Band gap, longitudinal speed of sound, estimated Vickers hardness and Debye temperature of crystals that contain silicon

Below you will find 6 crystals that contain silicon with their band gap, longitudinal speed of sound, estimated Vickers hardness and Debye temperature, all of them computed with LDA in CP2K.

| crystal | structure | band gap (eV) | longitudinal speed of sound (km/s) | estimated Vickers hardness (GPa) | elastic Debye temperature (K) |
|---|---|---|---|---|---|
| SiC7 | P-43m | 2.789 | 15.6 | 55.24 | 1773 |
| SiC3 | P-4m2 | 1.343 | 14.1 | 42.91 | 1502 |
| Si6SnC | Pm | 0.000 | 7.6 | 10.33 | 561 |
| Si3Sn | R-3m | 0.000 | 6.3 | 7.63 | 429 |
| Si3Ge4Sn | P-43m | 0.440 | 5.7 | 8.10 | 399 |
| SiGe2Sn | Pmm2 | 0.000 | 5.0 | 6.97 | 345 |

The 3 crystals that contain carbon have a mean band gap of 1.377 eV, the others one of 0.147 eV. On the whole, the estimated Vickers hardness tends to be higher where the band gap is larger. This does not hold for Si3Ge4Sn and Si6SnC. Although Si3Ge4Sn has a larger band gap, 0.440 eV against 0.000 eV, its estimated Vickers hardness of 8.10 GPa is lower than the 10.33 GPa of Si6SnC.